The band gap and electron affinity of films that contain gallium

The table below lists the band gap and electron affinity of 13 films that contain gallium, all calculated with PW91 in SIESTA 5.4.2. Before these calculations, each structure was relaxed with another method, PBEsol.

| crystal | crystal structure | film | band gap (eV) | electron affinity (eV) |
|---|---|---|---|---|
| Al5Ga2N7(110) | – | 11 Å, Ga at the surface | 2.49 | 3.43 |
| AlGa2AsP2(11-20) | P3m1 | 3.9 Å | 1.90 | 3.57 |
| AlGaS3(010) | C2/m | 3.6 Å | 1.53 | 3.98 |
| GaIn2SbAs2(11-20) | P3m1 | 4.3 Å | 1.48 | 3.52 |
| Ga2In2As3P(010) | Cm | 8.2 Å | 1.22 | 3.79 |
| GaInN2(010) | Cm | 8.4 Å | 0.86 | 4.55 |
| Sc3Ga2N5(100) | C2/m | 13.5 Å | 0.84 | 3.22 |
| Ga3SbAs2(100) | C2 | 12.4 Å | 0.77 | 3.89 |
| Ga2AsN(11-20) | P3m1 | 7.1 Å | 0.67 | 4.25 |
| GaCuSe2(110) | I-42d | 5.9 Å | 0.67 | 4.62 |
| Al3Ga2Sb5(100) | C2 | 19.4 Å | 0.57 | 3.92 |
| AlGa2P2N(100) | Imm2 | 7.2 Å | 0.48 | 4.48 |
| Al2GaAs3(100) | Imm2 | 6.0 Å | 0.28 | 4.88 |

No crystal here exceeds Al2GaAs3(100) in electron affinity, which reaches 4.88 eV, and none falls below Sc3Ga2N5(100), at 3.22 eV. There is a general tendency in the table for a larger band gap to go along with a smaller electron affinity. One exception is AlGaS3(010). Its band gap of 1.53 eV is larger than the 0.84 eV of Sc3Ga2N5(100), but its electron affinity, at 3.98 eV, is larger than that of Sc3Ga2N5(100), at 3.22 eV.